## Crystals that contain germanium, computed effective hole masses

For 15 crystals that contain germanium, effective hole masses were computed. The method was PBE, and the program was GPAW. The table shows the results. Before these calculations, the structures had been relaxed with PBEsol. The mean atomic mass comes from the formula, not from the calculations.

| crystal | structure | hole mass (mₑ) | mean atomic mass (u) |
|---|---|---|---|
| SiGeSnCO8 | Imm2 | 2.868 | 29.95 |
| Si3GeO8 | Cmmm | 1.277 | 23.74 |
| Ge2SnC3 | Imm2 | 0.324 | 50.00 |
| SiGeSn2O8 | Immm | 1.381 | 38.84 |
| Y2SiGeO7 | Cm | 3.116 | 35.50 |
| Rb2Ge2Br3Cl3 | P-4m2 | 0.041 | 66.23 |
| SiGe2SnO8 | C2 | 3.172 | 35.00 |
| SiGeO4 | P2_1 | 2.662 | 27.45 |
| GeO2 | Pbcn | 0.819 | 34.88 |
| MgGeO3 | C2/c | 2.060 | 28.99 |
| SiGeC2O8 | P1 | 4.517 | 21.06 |
| ScGe2BiTe4Se | Cm | 0.234 | 109.84 |
| BaLi2GeSe4 | I-42m | 0.672 | 67.47 |
| SiGeSn2O8 | Cmm2 | 1.581 | 38.84 |
| Si3Ge5Sn2 | C2 | 0.091 | 68.48 |

Crystals with a higher mean atomic mass mostly have a smaller effective hole mass. Y2SiGeO7 and Si3GeO8 break the trend. The mean atomic mass is higher for Y2SiGeO7 (35.50 u) than for Si3GeO8 (23.74 u). The effective hole mass is larger for Y2SiGeO7 (3.116 mₑ) than for Si3GeO8 (1.277 mₑ). SiGe2SnO8 and SiGeO4 form a further exception. SiGe2SnO8 has the higher mean atomic mass (35.00 u, with 27.45 u for SiGeO4). Its effective hole mass is nevertheless larger (3.172 mₑ, with 2.662 mₑ for SiGeO4). The effective hole mass is largest for SiGeC2O8 (4.517 mₑ) and smallest for Rb2Ge2Br3Cl3 (0.041 mₑ). The crystals that contain oxygen number 10. Their effective hole mass is 2.345 mₑ on average, against 0.272 mₑ for the others. Compare SiGe2SnO8 and GeO2. The mean atomic mass is 35.00 u and 34.88 u, nearly equal. The effective hole mass is 3.172 mₑ and 0.819 mₑ, clearly different.